## Silicon interstitials: calculated density of states near the Fermi level and maximum shift of a host atom

The density of states near the Fermi level and maximum shift of a host atom given below for 6 silicon interstitials were obtained from PBEsol calculations performed with Quantum ESPRESSO.

<table>
<tr><th>crystal</th><th>crystal structure</th><th>defect</th><th>DOS within 0.4 eV of the Fermi level (states/eV per atom)</th><th>max. shift of a host atom (Å)</th></tr>
<tr><td>HfSi</td><td>Pnma</td><td>Si interstitial, cell of 33 atoms</td><td>0.340</td><td>0.316</td></tr>
<tr><td>Si</td><td>I4_1/amd</td><td>Si interstitial, cell of 33 atoms</td><td>0.354</td><td>0.556</td></tr>
<tr><td>Zr3Cu4Si2</td><td>P-62m</td><td>Si interstitial, cell of 28 atoms</td><td>0.403</td><td>1.632</td></tr>
<tr><td>Pd2Si</td><td>I4/mmm</td><td>Si interstitial, +1.5% biaxial strain in the (001) plane, cell of 25 atoms</td><td>0.467</td><td>0.059</td></tr>
<tr><td>V2Co3Si4</td><td>P-3m1</td><td>Si interstitial, cell of 37 atoms</td><td>0.492</td><td>2.276</td></tr>
<tr><td>BaSi2</td><td>P6/mmm</td><td>Si interstitial, cell of 37 atoms</td><td>0.524</td><td>0.418</td></tr>
</table>

The values of density of states near the Fermi level span the interval between 0.340 states/eV per atom, for the Si interstitial in HfSi, and 0.524 states/eV per atom, for the Si interstitial in BaSi2. Within this set, the maximum shift of a host atom shows no systematic dependence on the density of states near the Fermi level.